### Maximum atomic spin moment and maximum gap near the Fermi level calculated for point defects in crystals that contain oxygen

This memo collects calculated maximum atomic spin moment and maximum gap near the Fermi level for 7 point defects in crystals that contain oxygen. The calculations were run with PBE in SIESTA.

```
crystal    crystal structure                                             defect  max. spin moment of an atom (μB)  max. gap near the Fermi level (eV)
Zr3HfO8                I-42m                          Y-doped, cell of 24 atoms                              0.11                                 4.0
SiO2                      C2                          H-doped, cell of 24 atoms                              0.24                                 3.3
Sc2ZnGeO6                 R3  Zn-on-Sc antisite (site 1 of 2), cell of 40 atoms                              0.12                                 3.1
HfO2                  P2_1/c                          W-doped, cell of 24 atoms                              1.47                                 2.4
InHO2                 Pmn2_1                       In vacancy, cell of 31 atoms                              0.68                                 1.7
MgI2O6                  P2_1                                            4.17% F                              0.48                                 1.3
Na5MnO4               Pmn2_1                                            12.5% N                              3.41                                 0.4
```

The largest maximum atomic spin moment in the table belongs to Na5MnO4 with 12.5% N (3.41 μB), and the smallest belongs to Y-doped Zr3HfO8 (0.11 μB). The maximum atomic spin moment and the maximum gap near the Fermi level mostly move in opposite directions. A crystal with a larger maximum atomic spin moment usually has a smaller maximum gap near the Fermi level. Comparing W-doped HfO2 with MgI2O6 with 4.17% F shows an exception. The maximum atomic spin moment of W-doped HfO2 is larger (1.47 μB against 0.48 μB), while its maximum gap near the Fermi level is larger (2.4 eV against 1.3 eV).